# Table of change in volume per atom and distance to the site's neighbours for point defects in crystals that contain copper

For 14 point defects in crystals that contain copper, we calculated the change in volume per atom and distance to the site's neighbours with PBE, using GPAW. The results are collected in the table below.

```
crystal,crystal structure,defect,change in volume (%),mean distance to neighbours (Å)
CuAuSn2,P3m1,16.7% Li,-0.914,2.8228
AlCo4CuSe8,F-43m,6.25% As,-0.170,2.3721
Cu3Pd,Cu3Au type,"Pt-doped, cell of 32 atoms",0.069,2.6366
BaCuP,P6_3/mmc,12.5% Zn,0.596,2.4604
NaTiCu3Se4,P-43m,"Cd-doped, cell of 36 atoms",0.003,2.7055
Al2CuIr,Pmmm,"25% Si, −3% biaxial strain in the (100) plane",1.411,2.7787
CuO,P4_2/mmc,25% Ag,8.014,2.2018
GaCuSe2,I-42d,"Sn-doped, cell of 32 atoms",2.228,2.7218
CuAu3,P4/mmm,"Zn-doped, +1.5% biaxial strain in the (001) plane, cell of 32 atoms",-0.641,2.8374
Cu,fcc,6.25% Ag,3.022,2.6466
GaInCu2S4,I-4,"Zn-doped, cell of 32 atoms",1.904,2.3899
LuInCu2,Heusler,25% Ag,4.626,2.9223
GaCuSeS,I2_12_12_1,"Hg-doped, cell of 32 atoms",1.516,2.6007
Cu3BiS3,P2_12_12_1,"Cl-doped, cell of 28 atoms",0.177,2.7718
```

In this table, the distance to the site's neighbours and the change in volume per atom show no clear relation. The distance to the site's neighbours ranges from 2.2018 Å for CuO with 25% Ag to 2.9223 Å for LuInCu2 with 25% Ag.